## Computed gap between filled and empty levels and maximum atomic spin moment for manganese-doped crystals

For 9 manganese-doped crystals, gap between filled and empty levels and maximum atomic spin moment were calculated with r2SCAN+rVV10, using the unnamed code. The results are tabulated below. These calculations start from structures relaxed with r2SCAN.

```
crystal,crystal structure,defect,gap between filled and empty levels (eV),max. spin moment of an atom (μB)
ThTi2O6,C2/c,"Mn-doped, cell of 36 atoms",2.9,2.5
Zn2CdHgS4,P3m1,"Mn-doped, cell of 32 atoms",1.1,4.2
RuS2,Pnnm,"Mn-doped, cell of 24 atoms",0.6,1.2
FePS,P2_1/c,"Mn-doped, cell of 36 atoms",0.4,1.4
Cu3PSe4,Pmn2_1,"Mn-doped, cell of 32 atoms",0.1,4.1
Ge,P4_32_12,"Mn-doped, cell of 48 atoms",0.0,3.8
SiC,zinc blende,"Mn-doped, cell of 32 atoms",0.0,2.8
Ba2LaRuO6,P-1,"Mn-doped, cell of 40 atoms",0.0,2.7
SiGe4,I-4m2,"Mn-doped, cell of 30 atoms",0.0,3.6
```

Within these crystals, gap between filled and empty levels says little about maximum atomic spin moment. Maximum atomic spin moment ranges from 1.2 μB for Mn-doped RuS2 to 4.2 μB for Mn-doped Zn2CdHgS4.